For 7 crystals of space group Cmm2, the band gap, density and volume per atom were obtained from PBE+D3(BJ) calculations carried out in CP2K, and the results are compiled below.

| crystal | band gap (eV) | density (g/cm³) | volume per atom (Å³) |
|---|---|---|---|
| SiGeSn2O8 | 1.005 | 6.10 | 10.58 |
| Zn3CdTe2Se2 | 0.758 | 5.52 | 27.13 |
| AlIn2BSb2As2 | 0.000 | 5.31 | 25.83 |
| Zn3CdTeSe2S | 0.869 | 5.24 | 24.80 |
| Zn3CdTe2S2 | 0.710 | 5.16 | 25.27 |
| Al2In2Sb3As | 0.228 | 4.94 | 30.38 |
| Zn6Cd2Te2SeS5 | 0.898 | 4.91 | 23.50 |

The densities are not ordered in any evident manner by the band gaps.

It should be kept in mind that such calculations do not show whether every one of these crystals can be made. Some of them exist only on paper.